# Results for crystals of space group P6/mmm that contain germanium: lattice parameter a and density

GPAW was used to calculate lattice parameter a and density at the PBEsol level for 9 crystals of space group P6/mmm that contain germanium, and the table reports the values obtained. Mean atomic masses are obtained from the formulas, not from the calculations.

```json
[
  {"crystal": "PtGe2", "a (Å)": 4.556, "density (g/cm³)": 11.324, "mean atomic mass (u)": 113.4},
  {"crystal": "FeGe", "a (Å)": 4.912, "density (g/cm³)": 7.670, "mean atomic mass (u)": 64.2},
  {"crystal": "CoGe", "a (Å)": 4.924, "density (g/cm³)": 8.136, "mean atomic mass (u)": 65.8},
  {"crystal": "NiGe", "a (Å)": 4.949, "density (g/cm³)": 7.901, "mean atomic mass (u)": 65.7},
  {"crystal": "TaCo6Ge6", "a (Å)": 4.960, "density (g/cm³)": 9.852, "mean atomic mass (u)": 74.6},
  {"crystal": "NbCo6Ge6", "a (Å)": 4.961, "density (g/cm³)": 8.955, "mean atomic mass (u)": 67.9},
  {"crystal": "MgCo6Ge6", "a (Å)": 5.000, "density (g/cm³)": 8.164, "mean atomic mass (u)": 62.6},
  {"crystal": "YCr6Ge6", "a (Å)": 5.043, "density (g/cm³)": 7.666, "mean atomic mass (u)": 64.4},
  {"crystal": "LaPd2Ge3", "a (Å)": 5.518, "density (g/cm³)": 8.500, "mean atomic mass (u)": 94.9}
]
```

- From these data, no systematic connection between lattice parameter a and density can be stated.
- Lattice parameter a ranges from 4.556 Å for PtGe2 to 5.518 Å for LaPd2Ge3.
- A close match in lattice parameter a between CoGe and TaCo6Ge6 (4.924 Å, 4.960 Å) is accompanied by a clear difference in density (8.136 g/cm³, 9.852 g/cm³).